Calculated values of work function and density of states near the Fermi level across films with (010) faces

For 12 films with (010) faces, the work function and density of states near the Fermi level were calculated with PBEsol using GPAW, and the results are collected in the table below. The geometries used here were obtained from an earlier relaxation with PBE.

| crystal | crystal structure | film | work function (eV) | DOS within 0.2 eV of the Fermi level (states/eV per atom) |
|---|---|---|---|---|
| ZrTiSi2(010) | – | 8 Å, Zr at the surface | 3.373 | 0.64 |
| ZrSi(010) | Cmcm | 5.0 Å | 3.358 | 0.51 |
| Hg(010) | bcc | 11.3 Å | 4.244 | 0.20 |
| WP2(010) | Cmc2_1 | 5.6 Å | 5.040 | 0.79 |
| NiSb2(010) | Pnnm | 15.9 Å | 4.525 | 0.50 |
| ZrPtGe2(010) | Pmn2_1 | 12.5 Å | 3.859 | 0.52 |
| ZrTiGe2(010) | Amm2 | 7.7 Å | 3.800 | 0.79 |
| W2Si3Ge(010) | – | 12 Å, Ge at the surface | 4.469 | 0.55 |
| PtSi(010) | Pnma | 9.1 Å | 5.009 | 0.37 |
| Pt4Si2GePb(010) | – | 12 Å, Pb at the surface | 4.184 | 0.43 |
| Nb2AsP(010) | Imm2 | 6.9 Å | 4.674 | 0.66 |
| TaNbMo2(010) | – | 9 Å, Nb at the surface | 4.620 | 0.85 |

The highest density of states near the Fermi level in the table belongs to TaNbMo2(010), at 0.85 states/eV per atom, and the lowest to Hg(010), at 0.20 states/eV per atom. There is no obvious connection between the work function and the density of states near the Fermi level of these crystals. The mean density of states near the Fermi level is 0.44 states/eV per atom among the 3 crystals that contain platinum and 0.61 states/eV per atom among the rest.